For 13 crystals of space group Fmm2 that contain bromine, the table gives the lattice parameter a and band gap. These are calculated values, obtained with PBEsol in GPAW.

```json
[
  {"crystal": "Cs2Ga2Br3Cl3", "a (Å)": 10.38, "band gap (eV)": 0.8},
  {"crystal": "K2OsBr3Cl3", "a (Å)": 9.78, "band gap (eV)": 0.0},
  {"crystal": "Tl2OsBr3Cl3", "a (Å)": 9.62, "band gap (eV)": 0.0},
  {"crystal": "Cs2Tl2Br3Cl3", "a (Å)": 11.03, "band gap (eV)": 0.4},
  {"crystal": "Rb2InAgBr3Cl3", "a (Å)": 10.29, "band gap (eV)": 0.3},
  {"crystal": "Na2OsBr3Cl3", "a (Å)": 9.76, "band gap (eV)": 0.0},
  {"crystal": "Cs2In2Br3Cl3", "a (Å)": 10.85, "band gap (eV)": 0.8},
  {"crystal": "Na3As2PBr2", "a (Å)": 8.21, "band gap (eV)": 0.6},
  {"crystal": "Zn4Cd2Hg2P4BrCl3", "a (Å)": 8.16, "band gap (eV)": 1.2},
  {"crystal": "Cs2OsBr3Cl3", "a (Å)": 10.21, "band gap (eV)": 0.0},
  {"crystal": "Na3SbAs2Br2", "a (Å)": 9.25, "band gap (eV)": 0.0},
  {"crystal": "Rb2OsBr3Cl3", "a (Å)": 10.09, "band gap (eV)": 0.0},
  {"crystal": "Zn4Cd2Hg2P4Br3Cl", "a (Å)": 8.16, "band gap (eV)": 1.2}
]
```

Along Cs2Ga2Br3Cl3 10.38 Å, Cs2In2Br3Cl3 10.85 Å, Cs2Tl2Br3Cl3 11.03 Å, where one element moves down its group and the rest stays the same, the lattice parameter a goes up at every step. The lattice parameter a and the band gap do not show any clear connection across these crystals. Crystals that contain phosphorus, 3 in this table, average 8.18 Å in lattice parameter a, while the others average 10.13 Å. A similar lattice parameter a does not mean a similar band gap. For Cs2Ga2Br3Cl3 and Rb2InAgBr3Cl3 the lattice parameter a is 10.38 Å and 10.29 Å, but the band gap is 0.8 eV and 0.3 eV. Calculations of this kind do not show whether all of these crystals can be made. Some of them exist only on paper.